## Crystals of three elements: elastic constant C11, density and mean nearest-neighbour distance

We calculated the elastic constant C11, density and mean nearest-neighbour distance of 10 crystals of three elements. The method was PBE+D3. The program was SIESTA. The results are collected in the table below.

```
crystal,structure,C11 (GPa),density (g/cm³),mean nearest-neighbour distance (Å)
LiBiO3,R-3c,180.8,6.966,1.959
RbCaF3,cubic perovskite,112.9,3.318,2.438
MgHgS2,P-4m2,87.9,4.940,2.481
Mg2PCl,R3m,72.1,1.887,2.482
Mg2SeS,R3m,82.5,2.683,2.492
Bi2SeO2,R-3m,123.9,8.479,2.495
Mg2PBr,R3m,63.4,2.416,2.512
ZnSnAs2,I-42d,86.4,5.391,2.516
Mg2PI,R3m,64.4,2.845,2.564
In4As3P,P-43m,78.1,5.221,2.621
```

There is a tendency in the table. Crystals with a higher elastic constant C11 generally show a higher density. It holds for most crystals, but not necessarily for all. Not every crystal follows this trend. Compare RbCaF3 with ZnSnAs2. RbCaF3 has the higher elastic constant C11 of the two, 112.9 GPa against 86.4 GPa. Yet its density is lower, 3.318 g/cm³ against 5.391 g/cm³. The table contains 4 crystals that contain phosphorus. For these, the mean elastic constant C11 comes to 69.5 GPa. For all others it comes to 112.4 GPa.